Below are the substitution energy and density of states near the Fermi level for 13 point defects in crystals that contain silicon, calculated with r2SCAN as implemented in the unnamed plane-wave code.

```
crystal      crystal structure                      defect  substitution energy (eV)  DOS within 0.4 eV of the Fermi level (states/eV per atom)
NbSiC2                    P3m1   N-doped, cell of 32 atoms                     -1.30                                                       0.28
Si3Ge3Sn2C2                 Cm  Ga-doped, cell of 30 atoms                     -0.72                                                       0.09
W3Si5Ge                   Fmm2  Mo-doped, cell of 27 atoms                     -0.51                                                       0.11
Ti3Ta2Si3                 Ama2  As-doped, cell of 32 atoms                      0.01                                                       0.71
Si4GeC2                    R3m  As-doped, cell of 42 atoms                      0.10                                                       0.17
Si5Sn3                     R3m  Al-doped, cell of 32 atoms                      0.21                                                       0.10
NiSi                     P2_13  Ge-doped, cell of 32 atoms                      0.72                                                       0.34
Si8GeC7                     Pm   B-doped, cell of 32 atoms                      0.75                                                       0.01
TaW2Si6                   C2/m  Sc-doped, cell of 45 atoms                      0.83                                                       0.20
TiMoSi                    Ima2  Al-doped, cell of 24 atoms                      1.25                                                       0.71
NiSi2                 fluorite  Be-doped, cell of 24 atoms                      2.27                                                       0.27
MoSiC2                  P6_3mc  Sb-doped, cell of 32 atoms                      2.99                                                       0.44
W2MoSi6                   C2/m  Bi-doped, cell of 45 atoms                      4.38                                                       0.12
```

The mean density of states near the Fermi level is 0.10 states/eV per atom over the 4 crystals that contain germanium and 0.35 states/eV per atom over the others. The substitution energy does not follow the density of states near the Fermi level in any clear way in this set.

The defect energies are for neutral defects, with atoms exchanged with the pure elements.